**Films with (110) faces: work function, surface energy and density of states near the Fermi level**

Calculations with PBE in Quantum ESPRESSO 7.5 gave work function, surface energy and density of states near the Fermi level for 18 films with (110) faces, as tabulated below.

```
crystal	crystal structure	film	work function (eV)	surface energy (J/m²)	DOS within 0.2 eV of the Fermi level (states/eV per atom)
HfTiCN(110)	P4/mmm	8.9 Å	3.2	1.4	0.23
Au(110)	bcc	9.3 Å	5.2	0.8	0.33
TiTaCoRu(110)	P4mm	4.4 Å	4.3	2.0	0.82
TeSe(110)	P4/mmm	11.6 Å	4.9	0.1	0.56
Fe(110)	bcc	4.0 Å	4.8	2.4	1.19
Zn2NiCu(110)	P4/mmm	7.7 Å	4.5	1.4	0.41
Ta(110)	bcc	16.4 Å	4.7	2.3	1.32
AlW2Si3(110)	P4mm	6.9 Å	4.3	2.2	0.74
VPtSi(110)	half-Heusler	6.2 Å	4.6	1.7	0.84
TaW(110)	CsCl type	11.5 Å	4.8	2.9	0.80
Pd(110)	fcc	7.0 Å	4.8	1.6	2.32
ZnCuSn(110)	Fmmm	6.8 Å	3.9	0.6	0.26
FeNi2(110)	I4/mmm	7.1 Å	4.6	2.3	1.09
Ni4Mo(110)	I4/m	4.1 Å	4.6	2.5	1.40
Hf2NiRu(110)	Heusler	6.8 Å	4.1	1.7	0.84
Mn2RuSi(110)	F-43m	4.1 Å	4.3	2.3	0.70
In2TeSe(110)	P4/mmm	9.2 Å	4.3	0.2	0.43
MoN(110)	I4/mmm	4.0 Å	3.7	1.4	0.44
```

The table shows a tendency for surface energy to be higher where density of states near the Fermi level is higher. Pd(110) and TaW(110) run against this tendency. Pd(110) has the higher density of states near the Fermi level, 2.32 states/eV per atom against 0.80 states/eV per atom, yet its surface energy is lower: 1.6 J/m² against 2.9 J/m².